The band gaps of 11 crystals that contain oxygen were obtained from PBE calculations run in GPAW 26.7.0, and the results are tabulated here. Before these calculations, all structures had been relaxed with PBEsol. The column of mean atomic mass was derived from the formulas alone.

| crystal | structure | band gap (eV) | mean atomic mass (u) |
|---|---|---|---|
| AgSbSeO | P3m1 | 0.0 | 81 |
| HfIn2WO7 | Cm | 0.0 | 64 |
| In4SeSO4 | Pmmm | 0.0 | 63 |
| BaGe2PbO6 | P4/mmm | 0.0 | 59 |
| LiHf2SbO6 | I-42m | 1.8 | 58 |
| ZrHfO4 | I4_1/a | 4.3 | 56 |
| LaYO3 | P3m1 | 4.1 | 55 |
| Al2Ga3Bi3O12 | R3 | 2.0 | 54 |
| BaSrTi2O6 | Fm-3m | 1.9 | 42 |
| Na3AuH4O4 | Cm | 0.2 | 28 |
| Ti3SiO8 | C222 | 2.1 | 25 |

- The mean atomic mass of LaYO3, 55 u, was close to that of Al2Ga3Bi3O12, 54 u. Their band gaps differed clearly, however: 4.1 eV against 2.0 eV.
- Crystals with a higher mean atomic mass mostly had a smaller band gap.
- ZrHfO4 and Na3AuH4O4 went against this. With a mean atomic mass of 56 u, ZrHfO4 exceeded Na3AuH4O4, at 28 u, yet the band gap of ZrHfO4 was 4.3 eV and thus larger than the 0.2 eV of Na3AuH4O4.
- Another exception concerned LaYO3 and BaSrTi2O6. Although LaYO3 had the higher mean atomic mass, at 55 u against 42 u, its band gap was larger, at 4.1 eV against 1.9 eV for BaSrTi2O6.

As is usual for PBE, the calculated band gaps tend to fall below measured values.